We consider here 10 crystals that contain selenium, whose formation energies were computed with PBE+D3(BJ) in GPAW and are listed in the table that follows. The mean atomic mass requires no calculation, being determined by the composition.

```
crystal              mean atomic mass (u)  formation energy (eV/atom)
TiMoSe2O2 (P-6m2)                   55.63                      -1.179
Ge5Se9S (P3m1)                      73.73                      -0.181
VWSe2S2 (P3m1)                      76.14                      -0.803
Ga2In2TeSeS2 (P3)                   79.97                      -0.469
ZrWSe2S2 (Pm)                       82.85                      -0.957
TeSe5 (C2)                          87.08                       0.002
TaWSeS3 (Pm)                        89.99                      -0.967
W4Se3S5 (Cm)                        94.38                      -0.810
Pt3Sn2Se8S2 (P-3m1)                101.24                      -0.396
ZrHf3TeSe7 (Cm)                    108.92                      -1.274
```

Of the crystals in the table, TeSe5 has the highest formation energy, at 0.002 eV/atom, and ZrHf3TeSe7 the lowest, at -1.274 eV/atom. As far as these crystals are concerned, the mean atomic mass and the formation energy seem to vary independently.